**Computed density, mean nearest-neighbour distance and density of states near the Fermi level of selected crystals that contain aluminium**

For 12 crystals that contain aluminium, the density, mean nearest-neighbour distance and density of states near the Fermi level were calculated with PBEsol using GPAW. The results are given in the table.

| crystal | structure | density (g/cm³) | mean nearest-neighbour distance (Å) | DOS within 0.2 eV of the Fermi level (states/eV per atom) |
|---|---|---|---|---|
| TaAlCoIr | P4mm | 14.04 | 2.55 | 0.61 |
| AlPt | R-3m | 12.51 | 2.63 | 0.26 |
| TaAl2 | P6_222 | 7.87 | 2.71 | 0.69 |
| Al2NiRh | P4/mmm | 7.12 | 2.52 | 0.43 |
| Zr4AlSn | P-6m2 | 6.85 | 2.87 | 0.80 |
| Al3Ni2Cu3 | C2/m | 6.58 | 2.41 | 0.35 |
| Al3Cu2Ag | P4/mmm | 6.19 | 2.62 | 0.34 |
| AlInCO | P3m1 | 5.16 | 1.99 | 0.14 |
| NbAl2 | I4/mmm | 5.03 | 2.74 | 0.73 |
| Sr5AlIn4 | P4/mmm | 4.88 | 3.43 | 0.55 |
| Al3Ni2 | P-3m1 | 4.86 | 2.42 | 0.26 |
| AlCuNCl | R3m | 3.73 | 2.01 | 0.46 |

A larger mean nearest-neighbour distance is mostly accompanied by a higher density of states near the Fermi level in this table. An exception is AlPt: its mean nearest-neighbour distance is larger than that of AlCuNCl (2.63 Å against 2.01 Å), yet its density of states near the Fermi level is lower (0.26 states/eV per atom against 0.46 states/eV per atom). For AlInCO and AlCuNCl, the mean nearest-neighbour distance differs only slightly (1.99 Å against 2.01 Å), whereas the density of states near the Fermi level differs considerably (0.14 states/eV per atom against 0.46 states/eV per atom). Zr4AlSn has the highest density of states near the Fermi level of all entries, 0.80 states/eV per atom, while AlInCO has the lowest density of states near the Fermi level, 0.14 states/eV per atom. Whether each of these crystals can be made is not determined by these calculations, and some are known only on paper.